Results: substitution energy and change in volume per atom of arsenic-doped crystals

For 12 arsenic-doped crystals, we calculated the substitution energy and change in volume per atom with PET-OMAD-S in UPET, and the results are collected below.

| crystal | crystal structure | defect | substitution energy (eV) | change in volume (%) |
|---|---|---|---|---|
| Si5C | C2/m | As-doped, cell of 36 atoms | -0.338 | 4.38 |
| CoNi3Si8 | I4/mmm | As-doped, cell of 24 atoms | 1.081 | 1.78 |
| PdSi | P2_13 | As-doped, cell of 32 atoms | 0.618 | 1.17 |
| Ni4Si3Ge | R3 | As-doped, cell of 32 atoms | 0.650 | 0.78 |
| CaSi2 | R-3m | As-doped, cell of 24 atoms | 0.297 | 0.71 |
| InP | zinc blende | As-doped, cell of 32 atoms | 0.035 | 0.64 |
| Ge | R-3 | As-doped, cell of 32 atoms | 0.167 | 0.54 |
| Si | Ia-3 | As-doped, cell of 32 atoms | 0.267 | 0.45 |
| Si2GeC | Cm | As-doped, cell of 32 atoms | 0.087 | 0.38 |
| SiGe | P3m1 | As-doped, cell of 24 atoms | 0.397 | 0.35 |
| SiGe3 | P-6m2 | As-doped, cell of 32 atoms | 0.366 | 0.26 |
| Si3Ge | R3m | As-doped, cell of 28 atoms | 0.344 | 0.07 |

In this set, As-doped Si5C has the lowest substitution energy, at -0.338 eV, and As-doped CoNi3Si8 the highest substitution energy, at 1.081 eV. Across these crystals, the substitution energy and the change in volume per atom do not appear to be related in any obvious way.

For the defect energies, the defects are neutral and the pure elements serve as the source and sink of atoms.